### Films with (001) faces that contain boron: surface energy, mean nearest-neighbour distance and density of states near the Fermi level

Calculations with PBEsol in GPAW give the surface energy, mean nearest-neighbour distance and density of states near the Fermi level of the 14 films with (001) faces that contain boron shown in the table.

| crystal | crystal structure | film | surface energy (J/m²) | mean nearest-neighbour distance (Å) | DOS within 0.2 eV of the Fermi level (states/eV per atom) |
|---|---|---|---|---|---|
| YB12(001) | Fm-3m | 3.7 Å | 3.8 | 1.7383 | 0.371 |
| ScB12(001) | Fm-3m | 11.1 Å | 4.0 | 1.7409 | 0.157 |
| FeB(001) | Pnma | 4.0 Å | 3.2 | 1.8663 | 0.404 |
| CoB(001) | Pnma | 7.8 Å | 3.6 | 1.9079 | 0.733 |
| MnB(001) | Pnma | 6.1 Å | 3.7 | 1.9157 | 0.766 |
| NiB(001) | Cmcm | 7.4 Å | 2.8 | 1.9264 | 0.333 |
| Co2MoB4(001) | Immm | 6.2 Å | 2.7 | 1.9276 | 0.625 |
| CrB(001) | Cmcm | 5.8 Å | 4.3 | 1.9303 | 0.766 |
| Fe2MoB4(001) | Immm | 6.3 Å | 2.8 | 1.9418 | 0.580 |
| TiB(001) | Pnma | 6.8 Å | 3.4 | 2.0020 | 0.802 |
| MoB(001) | Cmcm | 7.7 Å | 3.9 | 2.0309 | 0.683 |
| TaB(001) | Cmcm | 4.7 Å | 3.9 | 2.0653 | 0.384 |
| CoWB(001) | Pnma | 9.8 Å | 4.4 | 2.1393 | 0.651 |
| AlMoB(001) | Cmcm | 9.3 Å | 3.1 | 2.1409 | 0.439 |

The table shows no clear relation between density of states near the Fermi level and surface energy. The surface energy ranges from 2.7 J/m² for Co2MoB4(001) to 4.4 J/m² for CoWB(001). The 4 crystals that contain molybdenum have a mean surface energy of 3.1 J/m², the others one of 3.7 J/m².